### Crystals of space group C2/m: calculated mean nearest-neighbour distance and density

Using UPET 0.3.1 with PET-OMat-S, we obtained the mean nearest-neighbour distance and density of 8 crystals of space group C2/m, listed below. The mean atomic mass is not a calculated result but follows directly from the formula.

```
crystal   mean atomic mass (u)  mean nearest-neighbour distance (Å)  density (g/cm³)
Al4Ni                    33.32                                 2.55            3.756
Si5Ge                    35.51                                 2.37            2.822
RbYAl8                   39.02                                 2.77            2.952
In2O3                    55.53                                 2.11            6.689
Fe4Ni                    56.41                                 2.46            8.077
In3Ni                   100.79                                 2.81            7.523
Ag2IBr                  105.64                                 2.89            6.464
Cu3AuSn4                107.81                                 2.64            8.684
```

At the two ends of the density range sit Cu3AuSn4, with 8.684 g/cm³, and Si5Ge, with 2.822 g/cm³. Crystals with a higher density tend to have a higher mean atomic mass as well. For Fe4Ni and Ag2IBr the pattern is reversed: Fe4Ni leads in density (8.077 g/cm³ against 6.464 g/cm³), yet its mean atomic mass is lower (56.41 u against 105.64 u). Ag2IBr has heavier atoms than Fe4Ni, yet it is less dense. The reason is the volume per atom, 27.14 Å³ for Ag2IBr against 11.60 Å³ for Fe4Ni.